The table lists the energy above the bulk, minimum direct gap, mean nearest-neighbour distance and layer spacing of 10 sheets that contain oxygen. All values were calculated with PBE+D3(BJ) in the unnamed plane-wave code.

\begin{tabular}{lrrrrr}
\hline
crystal & form & energy above the bulk (J/m²) & minimum direct gap (eV) & mean nearest-neighbour distance (Å) & layer spacing (Å) \\
\hline
Bi2S2O & 2 layers & 0.708 & 0.69 & 2.504 & 13.8552 \\
Sn3PbO4 & 2 layers & 0.583 & 1.79 & 2.227 & 4.9080 \\
SnO & 5 layers & 0.573 & 1.78 & 2.242 & 4.7779 \\
Nb2O5 & 2 layers & 0.552 & 2.85 & 1.841 & 7.1060 \\
MgSn5O6 & 2 layers & 0.517 & 1.57 & 2.131 & 4.7038 \\
WMoO4 & 5 layers & 0.495 & 1.42 & 2.030 & 4.9981 \\
W4S3O5 & 2 layers & 0.466 & 1.28 & 2.125 & 5.8597 \\
PbO & 3 layers & 0.415 & 2.41 & 2.255 & 5.9057 \\
LaBiI2O2 & 3 layers & 0.345 & 1.31 & 2.724 & 9.0693 \\
NiO2 & 2 layers & 0.341 & 1.31 & 1.878 & 4.4599 \\
\hline
\end{tabular}

In this set, the minimum direct gap does not follow the mean nearest-neighbour distance in any clear way. The minimum direct gap is largest for Nb2O5, with 2.85 eV. It is smallest for Bi2S2O, with 0.69 eV.